### Table of Fermi velocity and density of states near the Fermi level for crystals that contain palladium

We calculate the Fermi velocity and density of states near the Fermi level of 15 crystals that contain palladium. We use LAK and run the calculations in VASP. The table below shows the results. r2SCAN provides the relaxed structures. The calculations here start from them. The column of mean atomic mass needs no calculation. The formula determines it.

```
crystal	mean Fermi velocity (×10⁵ m/s)	mean atomic mass (u)	DOS within 0.2 eV of the Fermi level (states/eV per atom)
AuPd3 (Cmmm)	2.8	129.1	1.362
TaPd2 (Immm)	5.4	131.3	0.547
TiPd2 (Immm)	4.2	86.9	0.453
Pd2Mo (Immm)	4.9	102.9	0.641
PdGe (zinc blende)	9.5	89.5	0.449
CuPdO2 (R-3m)	2.9	50.5	0.788
PdGe (NiAs type)	9.2	89.5	0.360
NbPd2 (Immm)	5.8	101.9	0.575
MnPdO2 (R-3m)	3.3	48.3	0.449
CuPdSnBi (P3m1)	10.0	124.4	0.355
PdPtSbI (P3m1)	4.6	137.5	0.425
Hg2Pd (P4/mmm)	7.9	169.2	0.379
InAgAuPd (F-43m)	12.3	131.5	0.305
V3Pd (Cu3Au type)	2.7	64.8	1.558
NiPdO2 (R-3m)	2.9	49.3	0.605
```

V3Pd has the highest density of states near the Fermi level in the table, at 1.558 states/eV per atom. InAgAuPd has the lowest, at 0.305 states/eV per atom. Crystals with a higher Fermi velocity mostly have a lower density of states near the Fermi level. MnPdO2 has a Fermi velocity of 3.3 ×10⁵ m/s and a density of states near the Fermi level of 0.449 states/eV per atom. NbPd2 has a higher Fermi velocity, 5.8 ×10⁵ m/s. Its density of states near the Fermi level, 0.575 states/eV per atom, is nonetheless higher. This pair goes against the trend. Another exception comes from TaPd2 and PdPtSbI. The Fermi velocity of TaPd2 is 5.4 ×10⁵ m/s, and that of PdPtSbI is 4.6 ×10⁵ m/s. So TaPd2 has the higher Fermi velocity. Still, its density of states near the Fermi level of 0.547 states/eV per atom is higher than the 0.425 states/eV per atom of PdPtSbI.